Lattice parameter a and density of crystals of space group P-4m2 that contain chlorine, calculated

Calculated values of lattice parameter a and density follow for 7 crystals of space group P-4m2 that contain chlorine. Method: PET-OMat-S+D3(BJ). Program: UPET. Mean atomic mass comes from the chemical formula, not from the calculations.

| crystal | a (Å) | density (g/cm³) | mean atomic mass (u) |
|---|---|---|---|
| HgICl | 4.345 | 5.917 | 120.98 |
| Na2Pb2I3Cl3 | 5.882 | 3.714 | 94.74 |
| CdHgCl4 | 4.403 | 4.790 | 75.80 |
| ZnHgCl4 | 3.812 | 4.263 | 67.96 |
| MgHgCl4 | 4.008 | 3.746 | 61.12 |
| MgCl2 | 3.862 | 2.028 | 31.74 |
| LiAlCl4 | 4.065 | 2.489 | 29.29 |

The trend is positive. Crystals whose density is higher usually show a higher mean atomic mass. ZnHgCl4 and Na2Pb2I3Cl3 do not fit. With 4.263 g/cm³ against 3.714 g/cm³, ZnHgCl4 has the higher density. Its mean atomic mass, 67.96 u, is nonetheless lower than that of Na2Pb2I3Cl3, 94.74 u.

Density is mean atomic mass divided by volume per atom. Na2Pb2I3Cl3 has the heavier atoms, but its volume per atom is 42.359 Å³, against 26.471 Å³ for ZnHgCl4. That makes Na2Pb2I3Cl3 the less dense one. HgICl has the highest density in the table, at 5.917 g/cm³. MgCl2 has the lowest, at 2.028 g/cm³.